# Calculated ionisation energy, minimum direct gap and electron affinity for a set of single layers

I calculated the ionisation energy, minimum direct gap and electron affinity of 10 single layers with HSE06@PBE in GPAW. The results are in the table. The geometries come from a prior relaxation with r2SCAN+rVV10.

\begin{tabular}{lrrr}
\hline
crystal & ionisation energy (eV) & minimum direct gap (eV) & electron affinity (eV) \\
\hline
Ge2Sb2Se5 & 5.39 & 0.93 & 4.5 \\
MoTe4Br & 5.34 & 1.62 & 3.8 \\
PbPTe3 & 5.38 & 1.79 & 3.8 \\
TlI & 5.61 & 3.38 & 2.2 \\
SiC & 5.50 & 3.46 & 2.1 \\
SnPbO2 & 5.29 & 3.60 & 1.9 \\
Hg2MoO4 & 7.66 & 3.91 & 4.1 \\
SnPHO3 & 6.84 & 5.23 & 1.7 \\
BN & 6.62 & 6.17 & 1.0 \\
B2O3 & 8.66 & 7.98 & 1.1 \\
\hline
\end{tabular}

On the whole, the electron affinity is smaller where the minimum direct gap is larger. An exception is Hg2MoO4: its minimum direct gap is larger than that of TlI (3.91 eV against 3.38 eV), yet its electron affinity is larger (4.1 eV against 2.2 eV). B2O3 has the largest minimum direct gap in the table (7.98 eV). The smallest minimum direct gap belongs to Ge2Sb2Se5 (0.93 eV). Split the table by whether the crystals contain oxygen: the 4 that do average 5.18 eV in minimum direct gap, the others 2.89 eV.